Computed minimum direct gaps for a set of crystals of space group P3_121

For 7 crystals of space group P3_121, the table reports minimum direct gaps as obtained from calculations with PBE. These calculations were carried out in CP2K 2026.2. The geometries used here come from an earlier relaxation with PBEsol. Unlike the other columns, the mean atomic mass comes from the formula alone.

```
crystal	minimum direct gap (eV)	mean atomic mass (u)
AlBiO4	1.461	50.0
SiO2	6.091	20.0
InAsO4	2.510	42.3
AlAsO4	3.990	27.7
SrLi2SiO4	5.130	24.2
HgSe	0.706	139.8
GaAsO4	3.268	34.8
```

In this table the order by mean atomic mass is the reverse of the order by minimum direct gap without a single exception. At 6.091 eV, the minimum direct gap of SiO2 is the largest in the set. At 0.706 eV, that of HgSe is the smallest.